Using the unnamed code with r2SCAN0, we calculated the maximum atomic spin moment, change in volume per atom and gap between filled and empty levels of 13 point defects in crystals that contain oxygen. The table summarizes the values.

<table>
<tr><th>crystal</th><th>crystal structure</th><th>defect</th><th>max. spin moment of an atom (μB)</th><th>change in volume (%)</th><th>gap between filled and empty levels (eV)</th></tr>
<tr><td>Bi2SiO5</td><td>Cmc2_1</td><td>Sb-doped, cell of 32 atoms</td><td>0.2</td><td>6.398</td><td>2.356</td></tr>
<tr><td>LaGaS2O</td><td>Pbcm</td><td>As-doped, cell of 40 atoms</td><td>0.3</td><td>4.320</td><td>2.105</td></tr>
<tr><td>Ba3V2O8</td><td>R-3m</td><td>3.12% P</td><td>0.4</td><td>3.494</td><td>2.715</td></tr>
<tr><td>Sc2O3</td><td>C2/m</td><td>P-doped, cell of 45 atoms</td><td>0.4</td><td>2.984</td><td>2.467</td></tr>
<tr><td>NbGaO4</td><td>C2/m</td><td>Sn-doped, cell of 36 atoms</td><td>0.4</td><td>2.203</td><td>2.525</td></tr>
<tr><td>CaNi4O8</td><td>R-3m</td><td>S-doped, cell of 26 atoms</td><td>1.8</td><td>1.577</td><td>2.556</td></tr>
<tr><td>Ca2PtO4</td><td>Pbam</td><td>F-doped, cell of 28 atoms</td><td>0.6</td><td>1.574</td><td>3.331</td></tr>
<tr><td>ZrSiO4</td><td>I4_1/amd</td><td>C-doped, cell of 36 atoms</td><td>0.9</td><td>1.346</td><td>4.072</td></tr>
<tr><td>GeO2</td><td>P4_2/mnm</td><td>Rh-doped, cell of 48 atoms</td><td>0.6</td><td>0.778</td><td>3.024</td></tr>
<tr><td>Na3InP2O8</td><td>C2/m</td><td>Si-doped, cell of 56 atoms</td><td>0.7</td><td>0.705</td><td>3.557</td></tr>
<tr><td>InGaZnO4</td><td>R3m</td><td>Fe-doped, cell of 49 atoms</td><td>4.2</td><td>0.310</td><td>4.075</td></tr>
<tr><td>Ta2VO6</td><td>P4_2/mnm</td><td>Nb-doped, cell of 36 atoms</td><td>2.4</td><td>−0.077</td><td>2.469</td></tr>
<tr><td>Ga2O3</td><td>C2/m</td><td>Be-doped, cell of 40 atoms</td><td>0.8</td><td>−1.496</td><td>3.749</td></tr>
</table>

In most cases, a larger maximum atomic spin moment goes together with a smaller change in volume per atom. One exception: S-doped CaNi4O8 has a larger maximum atomic spin moment than Rh-doped GeO2 (1.8 μB against 0.6 μB), while the change in volume per atom of S-doped CaNi4O8 is larger (1.577 % against 0.778 %). The largest maximum atomic spin moment in the table belongs to Fe-doped InGaZnO4 (4.2 μB), and the smallest belongs to Sb-doped Bi2SiO5 (0.2 μB).